For 12 sheets that contain iron, the net spin moment per atom and mean nearest-neighbour distance were calculated with PBEsol using GPAW, and the results are collected in the following table.

```
crystal,net moment per atom (μB),mean nearest-neighbour distance (Å)
FeI2,1.3,2.78
FeIBr,1.3,2.66
FeNi3I4Br4,0.8,2.59
FeBr2,1.3,2.58
MnFeTe2,1.0,2.55
Fe2AsI,1.2,2.48
FeCl2,1.3,2.43
Fe2AsCl,1.2,2.41
V2FeO6,0.5,1.91
FeRhO4,0.4,1.90
Mn2FeO6,0.9,1.89
FeNiO4,0.3,1.86
```

A similar mean nearest-neighbour distance does not guarantee a similar net spin moment per atom. For FeNi3I4Br4 the two values are 2.59 Å and 0.8 μB, and for FeBr2 they are 2.58 Å and 1.3 μB. As a rule, though not without exceptions, the crystals whose mean nearest-neighbour distance is larger are also those whose net spin moment per atom is larger. The comparison of FeNi3I4Br4 with FeCl2 runs against this pattern. Although FeNi3I4Br4 has a larger mean nearest-neighbour distance (2.59 Å versus 2.43 Å), its net spin moment per atom of 0.8 μB is smaller than that of FeCl2 (1.3 μB). The same kind of departure appears when V2FeO6 is compared with Mn2FeO6. At 1.91 Å, the mean nearest-neighbour distance of V2FeO6 is larger than that of Mn2FeO6, which is 1.89 Å, but the net spin moment per atom of V2FeO6, at 0.5 μB, is smaller than the value of 0.9 μB for Mn2FeO6. The mean net spin moment per atom is 0.5 μB among the 4 crystals that contain oxygen and 1.2 μB among those that do not.